**Results for sheets that contain phosphorus: energy above the bulk, layer spacing, mean nearest-neighbour distance and density of states near the Fermi level**

The table lists the energy above the bulk, layer spacing, mean nearest-neighbour distance and density of states near the Fermi level of 12 sheets that contain phosphorus, as calculated at the rev-vdW-DF2 level with VASP.

```
crystal	form	energy above the bulk (J/m²)	layer spacing (Å)	mean nearest-neighbour distance (Å)	DOS within 0.2 eV of the Fermi level (states/eV per atom)
TaInPI	2 layers	0.321	9.84	2.62	0.6
Ti2PTe2	3 layers	0.398	9.58	2.60	0.5
MoPI	2 layers	1.005	6.33	2.56	0.5
MnInPCl	2 layers	0.391	8.56	2.55	0.6
CrPI	4 layers	0.444	6.16	2.50	0.6
AlCuPBr	4 layers	0.410	6.80	2.37	0.5
Fe2PBr	3 layers	0.530	5.81	2.35	0.7
MnPSe3	2 layers	0.301	6.65	2.32	0.4
Fe2PCl	2 layers	0.442	5.68	2.32	0.7
FeCoPI	2 layers	0.622	5.35	2.25	0.6
FeCoPBr	4 layers	0.520	5.19	2.21	0.7
MnCrP2S6	2 layers	0.322	6.28	2.15	0.2
```

Where the layer spacing is larger, the mean nearest-neighbour distance is mostly larger too. MnPSe3 goes against this: its layer spacing is larger than that of CrPI (6.65 Å against 6.16 Å), yet its mean nearest-neighbour distance is smaller (2.32 Å against 2.50 Å). The extremes of the mean nearest-neighbour distance are given by TaInPI with 2.62 Å at the upper end and by MnCrP2S6 with 2.15 Å at the lower end.